For this screening we calculated the elastic constant C12, elastic constant C13 and density of 8 crystals of space group P4mm using EAM as implemented in LAMMPS, and the results are collected in the table.

| crystal | C12 (GPa) | C13 (GPa) | density (g/cm³) |
|---|---|---|---|
| Fe2Co3Pt3 | 167.7 | 185.7 | 14.65 |
| TiTaW2 | 163.3 | 166.8 | 14.86 |
| Co3Cu3Pt2 | 155.8 | 157.4 | 13.27 |
| Fe2Co3Ni3 | 143.4 | 143.0 | 8.63 |
| Fe2Co3Pd3 | 141.1 | 168.8 | 9.90 |
| TiCoNiCu | 134.5 | 116.0 | 7.37 |
| Fe2Co3Cu3 | 121.2 | 124.0 | 8.56 |
| CoNiCuPt | 107.1 | 149.7 | 13.06 |

Among these crystals, TiTaW2 has the highest density, at 14.86 g/cm³, while TiCoNiCu has the lowest density, at 7.37 g/cm³. As a rule, though not without exceptions, a crystal with a higher density in this table also has a higher elastic constant C13. Compare Co3Cu3Pt2 with Fe2Co3Pd3: the density is higher for Co3Cu3Pt2 (13.27 g/cm³ against 9.90 g/cm³), while the elastic constant C13 is lower (157.4 GPa against 168.8 GPa). Of all the crystals, 3 contain platinum. Their mean density is 13.66 g/cm³, against 9.86 g/cm³ for the remaining ones. In the series Fe2Co3Ni3 8.63 g/cm³, Fe2Co3Pd3 9.90 g/cm³, Fe2Co3Pt3 14.65 g/cm³, only one element changes, moving down its group, and the density rises at every step.